The maximum gap near the Fermi level and change in volume per atom of the 6 point defects in crystals that contain tin in the following table are calculated values, obtained with LDA as implemented in CP2K.

| crystal | crystal structure | defect | max. gap near the Fermi level (eV) | change in volume (%) |
|---|---|---|---|---|
| Si7SnC8 | Cm | 12.5% N | 1.3 | -0.63 |
| GeSnSe2 | Pmc2_1 | 12.5% Sb, −0.5% biaxial strain in the (001) plane | 0.5 | -0.47 |
| SnBiSbTe4 | R3m | Zr-doped, cell of 28 atoms | 0.5 | -0.62 |
| ZnSnSe2 | R3m | 25% Al | 0.4 | 0.19 |
| Si2Ge3Sn | I-4m2 | Bi-doped, cell of 30 atoms | 0.3 | 0.97 |
| Sn3SeS5 | P3m1 | 20% Cl | 0.2 | 2.94 |

The change in volume per atom ranges from -0.63 % for Si7SnC8 with 12.5% N up to 2.94 % for Sn3SeS5 with 20% Cl. There is a general tendency for the maximum gap near the Fermi level to be smaller in crystals whose change in volume per atom is larger. Similar changes in volume per atom, -0.63 % for Si7SnC8 with 12.5% N and -0.62 % for Zr-doped SnBiSbTe4, go here with distinctly different maximum gaps near the Fermi level, 1.3 eV and 0.5 eV.